In the table, 8 films that contain titanium are listed together with their electron affinity, ionisation energy and band gap, obtained from PBE calculations performed in CP2K 2026.2. The geometries were taken from an earlier relaxation with PBEsol.

```
crystal	crystal structure	film	electron affinity (eV)	ionisation energy (eV)	band gap (eV)
TiAlBi2O6(11-20)	R-3	11.1 Å	3.7	4.763	1.105
TiAg4S4(100)	I-42m	8.8 Å	4.8	5.323	0.568
BaTiAg2Se4(010)	I222	3.7 Å	4.2	5.617	1.465
MgTi2O5(001)	Cmcm	15.0 Å	3.9	6.118	2.192
ZrTiS4(010)	P2_1/m	3.7 Å	5.0	6.427	1.383
TiO2(110)	I4_1/amd	5.3 Å	4.3	7.221	2.896
ZrTiO4(100)	Pmn2_1	7.8 Å	3.6	7.462	3.853
CsRbTiF6(11-20)	P3m1	6.0 Å	2.5	7.538	5.021
```

The band gaps roughly follow the ionisation energies, with the larger band gaps found mostly among the crystals of higher ionisation energy. This does not hold for TiAg4S4(100) compared with TiAlBi2O6(11-20). With a higher ionisation energy, 5.323 eV versus 4.763 eV, TiAg4S4(100) nonetheless has a smaller band gap, 0.568 eV versus 1.105 eV.